I ran PBEsol calculations in Quantum ESPRESSO for 12 crystals that contain mercury, and the table gives the resulting volume per atom and density.

| crystal | volume per atom (Å³) | density (g/cm³) |
|---|---|---|
| NiHg3 (P6_3/mmc) | 18.3 | 14.98 |
| HgPt2Te3 (P-3m1) | 24.2 | 11.13 |
| Hg2PH (R3m) | 19.9 | 9.05 |
| MgHg3Te3Se (P4/mmm) | 25.9 | 8.72 |
| HgCdSe2 (P4/mmm) | 22.6 | 8.65 |
| Ba2HgPdO4 (P4/mmm) | 19.1 | 7.02 |
| ZnBeHg2Te4 (Pmm2) | 29.5 | 6.94 |
| MgHg3Te4 (Cm) | 34.4 | 6.85 |
| HgPbTe2 (P-4m2) | 40.4 | 6.82 |
| Cd3Hg2Te5 (R3m) | 34.5 | 6.62 |
| BaSrHgAs2 (P3m1) | 29.8 | 6.41 |
| Zn5HgTe3S3 (P3m1) | 24.5 | 5.68 |

HgPbTe2 had the largest volume per atom in the table (40.4 Å³), and NiHg3 had the smallest volume per atom (18.3 Å³). Crystals with a higher density mostly had a smaller volume per atom. This did not hold for MgHg3Te4 compared with Zn5HgTe3S3. With a higher density of 6.85 g/cm³ against 5.68 g/cm³, MgHg3Te4 still had a larger volume per atom, 34.4 Å³ against 24.5 Å³. MgHg3Te4 came out denser than Zn5HgTe3S3 even though it had the larger volume per atom. This was because its atoms were heavier on average, 142 u against 84 u, and density is the mean atomic mass divided by the volume per atom. I split the table into the 7 crystals that contain tellurium and the remainder. The mean volume per atom was 30.5 Å³ for the first group and 21.9 Å³ for the second. ZnBeHg2Te4 and HgPbTe2 had nearly the same density (6.94 g/cm³ and 6.82 g/cm³) but clearly different volume per atom: 29.5 Å³ against 40.4 Å³.